### The defect formation energy, maximum gap near the Fermi level and maximum atomic spin moment of calcium vacancies

For 8 calcium vacancies, the defect formation energy, maximum gap near the Fermi level and maximum atomic spin moment were calculated with PBE using VASP, and the results are gathered in the following table.

| crystal | crystal structure | defect | defect formation energy (eV) | max. gap near the Fermi level (eV) | max. spin moment of an atom (μB) |
|---|---|---|---|---|---|
| Ca2NF | R-3m | Ca vacancy, cell of 27 atoms | 4.38 | 1.88 | 0.34 |
| CaH2O2 | – | Ca vacancy, sheet, cell of 34 atoms | 9.96 | 3.97 | 0.24 |
| Sr2CaO3 | P-3m1 | Ca vacancy, −2.4% biaxial strain in the (0001) plane, cell of 23 atoms | 8.12 | 3.45 | 0.22 |
| CaZnF4 | I4_1/a | Ca vacancy, cell of 23 atoms | 13.25 | 5.17 | 0.21 |
| CsCaCl3 | Cmmm | Ca vacancy, −1.5% biaxial strain in the (110) plane, cell of 29 atoms | 9.70 | 5.35 | 0.19 |
| Ca3BAsO3 | P6_3/mmc | Ca vacancy (6-fold site), cell of 47 atoms | 5.19 | 2.21 | 0.18 |
| CaF2 | I4/mmm | Ca vacancy, +1% biaxial strain in the (001) plane, cell of 23 atoms | 13.48 | 7.20 | 0.16 |
| CaWO4 | I4_1/a | Ca vacancy, cell of 23 atoms | 10.71 | 4.12 | 0.16 |

Of all the crystals listed, the Ca vacancy in CaF2 shows the largest maximum gap near the Fermi level (7.20 eV), while the smallest maximum gap near the Fermi level belongs to the Ca vacancy in Ca2NF (1.88 eV). The defect formation energy and the maximum gap near the Fermi level broadly move together in this set, so that crystals with a higher defect formation energy mostly show a larger maximum gap near the Fermi level as well. The Ca vacancy in CaWO4 runs against this tendency: its defect formation energy of 10.71 eV is higher than that of the Ca vacancy in CsCaCl3 (9.70 eV), yet its maximum gap near the Fermi level, 4.12 eV, is smaller than the 5.35 eV found for the Ca vacancy in CsCaCl3.